### Table of Young's modulus, transverse speed of sound and bulk modulus for crystals that contain antimony

All 9 crystals that contain antimony in the table were calculated in the unnamed plane-wave code with PBEsol, and the Young's modulus, transverse speed of sound and bulk modulus given are the resulting values.

\begin{tabular}{lrrrr}
\hline
crystal & structure & Young's modulus (GPa) & transverse speed of sound (km/s) & bulk modulus (GPa) \\
\hline
Hf2Sb2O7 & Fd-3m & 199.6 & 3.1 & 163.20 \\
Al4SbAs2P & Cm & 95.3 & 3.2 & 69.30 \\
BaZnPdSb2 & P4/nmm & 71.2 & 1.9 & 67.07 \\
Pb2BiSb3S6O6 & P1 & 63.8 & 2.0 & 63.77 \\
Al2GaInB2Sb6 & C2 & 80.7 & 2.4 & 61.05 \\
Al2In4SbAs4P & P1 & 75.6 & 2.4 & 59.66 \\
MgSiSbAs & I2\_12\_12\_1 & 58.9 & 2.4 & 52.46 \\
AlGaIn2Sb3As & Cm & 66.4 & 2.2 & 50.00 \\
AgSb2 & P2\_1/c & 46.7 & 1.6 & 49.88 \\
\hline
\end{tabular}

- Broadly speaking, crystals whose bulk modulus is higher mostly have a higher Young's modulus too.
- One exception is BaZnPdSb2 against Al2GaInB2Sb6: BaZnPdSb2 has the higher bulk modulus (67.07 GPa against 61.05 GPa), yet its Young's modulus is lower, at 71.2 GPa compared with 80.7 GPa.
- In this set, AgSb2 has the lowest bulk modulus, at 49.88 GPa, and Hf2Sb2O7 the highest bulk modulus, at 163.20 GPa.

Some of these crystals exist only on paper, and calculations like these do not show which of them can be made.